Results for point defects in crystals that contain oxygen: distance to the site's neighbours and change in volume per atom

Calculations with r2SCANh in the unnamed code gave the distance to the site's neighbours and change in volume per atom of 10 point defects in crystals that contain oxygen, which are listed in the table.

```
crystal    crystal structure                      defect  mean distance to neighbours (Å)  change in volume (%)
PbO2                    Pbcn   N-doped, cell of 24 atoms                           2.2160                 1.278
Ca2SnO4                 Pbam  Cd-doped, cell of 28 atoms                           2.2072                 1.042
ScTaO4                  P2/c                    12.5% Ir                           1.9660                -0.323
Sc2Ge2O7                C2/m  Se-doped, cell of 33 atoms                           2.2051                 2.330
GeNi2O4               spinel  Br-doped, cell of 28 atoms                           2.3713                 5.650
HfO2                P4_2/nmc  Fe-doped, cell of 48 atoms                           1.8016                 0.785
TaNO                    C2/m  Bi-doped, cell of 48 atoms                           2.1804                 1.235
Mg2VO3                  Immm   N-doped, cell of 36 atoms                           2.0826                -0.020
LiLa2FeO6                R-3  Rh-doped, cell of 40 atoms                           1.9284                 1.748
SiO2                   I-42d                    12.5% Li                           1.8579                 6.096
```

The change in volume per atom was largest for SiO2 with 12.5% Li, with 6.096 %, and smallest for ScTaO4 with 12.5% Ir, with -0.323 %. Across the entries, the change in volume per atom and the distance to the site's neighbours varied without a clear pattern between them.